Below are 9 crystals of four elements. Their density of states near the Fermi level, density and mean nearest-neighbour distance come from PBEsol calculations run in SIESTA 5.4.2. The mean atomic mass is not a calculated result. It follows directly from the formula.

\begin{tabular}{lrrrrr}
\hline
crystal & structure & mean atomic mass (u) & DOS within 0.2 eV of the Fermi level (states/eV per atom) & density (g/cm³) & mean nearest-neighbour distance (Å) \\
\hline
AlCoNiPt & Pmmm & 84.92 & 1.0 & 11.5 & 2.5758 \\
CoNi2PtB2 & Fmm2 & 65.50 & 0.6 & 11.5 & 2.1521 \\
LaPt2GePb & Pmm2 & 161.78 & 0.6 & 12.4 & 2.7229 \\
Hf2CoRu2Si4 & Imm2 & 81.15 & 0.4 & 8.7 & 2.4193 \\
InAu2PdSb & P3m1 & 147.39 & 0.4 & 11.4 & 2.7700 \\
Sr2ZrRuO6 & P4/mmm & 46.35 & 0.4 & 5.9 & 2.1536 \\
PdPt3Si3Ge & Pm & 106.07 & 0.2 & 11.5 & 2.4451 \\
BiSbTe2S & Cm & 123.60 & 0.2 & 6.9 & 2.8575 \\
GaInSbP & R3m & 84.32 & 0.1 & 5.1 & 2.5692 \\
\hline
\end{tabular}

The mean nearest-neighbour distance ranges from 2.1521 Å for CoNi2PtB2 up to 2.8575 Å for BiSbTe2S. As a tendency, the crystals with the higher mean atomic masses are also those with the larger mean nearest-neighbour distances, with some exceptions. One case against the tendency: LaPt2GePb has a mean atomic mass of 161.78 u and BiSbTe2S one of 123.60 u, but the mean nearest-neighbour distance of LaPt2GePb (2.7229 Å) is smaller than that of BiSbTe2S (2.8575 Å). A calculation of this type cannot show that a crystal can be made. Several of the crystals here are so far only on paper.